The table lists 6 lanthanum-doped crystals. For each, it gives the change in volume per atom and distance to the site's neighbours. The values were calculated with r2SCAN in the unnamed plane-wave code.

```
crystal,crystal structure,defect,change in volume (%),mean distance to neighbours (Å)
BaB6,Pm-3m,"La-doped, cell of 56 atoms",-1.24,3.1121
Nb,bcc,"La-doped, cell of 32 atoms",1.44,2.9548
W,bcc,"La-doped, cell of 32 atoms",1.60,2.7975
SrCaO4,C2,"La-doped, cell of 54 atoms",1.53,2.4826
NbN,WC type,"La-doped, cell of 36 atoms",3.03,2.4130
TiN,rock salt,"La-doped, cell of 54 atoms",3.41,2.3407
```

The change in volume per atom ranged from -1.24 % for La-doped BaB6 to 3.41 % for La-doped TiN. Change in volume per atom and distance to the site's neighbours tended to move in opposite directions. A larger change in volume per atom usually came with a smaller distance to the site's neighbours. The tendency failed for La-doped W and La-doped SrCaO4. La-doped W had a larger change in volume per atom (1.60 % against 1.53 %). But its distance to the site's neighbours of 2.7975 Å was larger than the 2.4826 Å of La-doped SrCaO4.